Table of distance to the site's neighbours and change in volume per atom for point defects in crystals that contain scandium

Below, 10 point defects in crystals that contain scandium are listed together with their distance to the site's neighbours and change in volume per atom. All values were obtained from calculations with PBE in VASP.

```
crystal    crystal structure                                          defect  mean distance to neighbours (Å)  change in volume (%)
Mg2Sc               I4_1/amd                                        12.5% In                           3.3759                   0.5
ScTlS2              P6_3/mmc                                        12.5% Sn                           2.6857                   1.4
ScIr2            cubic Laves                                        6.25% Pt                           2.6448                   0.3
Sc2GaN3                 Immm                                        6.67% Si                           2.5614                   6.7
YSc2Al2N5                R3m                                           20% C                           2.3822                   2.2
Y2Sc2InN5             I4/mmm                                           20% C                           2.3774                   2.2
Sc3Al2N5                R-3m                                        16.7% Hf                           2.2196                   0.4
Sc4AlN5                 R-3m                      Sn-doped, cell of 40 atoms                           2.2130                   1.7
ScF3               ReO3 type                      Zr-doped, cell of 32 atoms                           2.0547                   1.8
ScAl2GaN4                 Pm  25% O, +1.6% biaxial strain in the (001) plane                           2.0123                  -0.4
```

Values of distance to the site's neighbours extend from 2.0123 Å, calculated for ScAl2GaN4 with 25% O, up to 3.3759 Å, calculated for Mg2Sc with 12.5% In. The distance to the site's neighbours and the change in volume per atom vary largely independently of each other in the table. The 4 crystals that contain aluminium have a mean distance to the site's neighbours of 2.2068 Å, against 2.6166 Å for the remaining ones.